### Results for point defects in crystals that contain gallium: outward shift of the neighbours, maximum shift of a host atom and defect formation energy

The table lists outward shift of the neighbours, maximum shift of a host atom and defect formation energy for 8 point defects in crystals that contain gallium, calculated with SevenNet-0 in SevenNet.

```
crystal    crystal structure                                              defect  mean outward shift of neighbours (Å)  max. shift of a host atom (Å)  defect formation energy (eV)
GaAs             zinc blende                        Ga vacancy, cell of 31 atoms                                −0.288                          0.288                          1.94
VGaC2                    R3m  C vacancy (next to 1 Ga and 3 V), cell of 27 atoms                                −0.104                          0.208                          0.43
Ga4As3P                P-43m                  As-on-P antisite, cell of 32 atoms                                 0.073                          0.073                          0.20
Ga2Te5                  I4/m                        Ga vacancy, cell of 27 atoms                                 0.176                          0.190                          0.55
Al3Ga2Sb5               Imm2  Al-on-Sb antisite (next to 4 Al), cell of 30 atoms                                −0.091                          0.096                          1.51
GaIn4As5                 R3m          As vacancy (site 5 of 5), cell of 29 atoms                                −0.411                          0.448                          1.45
GaAlSb2                  R3m                 Sb-on-Al antisite, cell of 28 atoms                                 0.207                          0.217                          1.00
Al5Ga3As8               P3m1   Ga-on-Al antisite (site 5 of 5), cell of 48 atoms                                 0.016                          0.020                          0.26
```

The Ga vacancy in GaAs has the highest defect formation energy, at 1.94 eV. The As-on-P antisite in Ga4As3P has the lowest, at 0.20 eV. Where the defect formation energy is higher, the maximum shift of a host atom is usually larger too. The tendency does not hold for the Al-on-Sb antisite in Al3Ga2Sb5 compared with the C vacancy in VGaC2. With defect formation energy values of 1.51 eV and 0.43 eV, their maximum shifts of a host atom are 0.096 Å and 0.208 Å, so the maximum shift of a host atom of the Al-on-Sb antisite in Al3Ga2Sb5 is smaller.

Each defect is neutral, and the reference for its energy is the pure elements with which atoms are exchanged.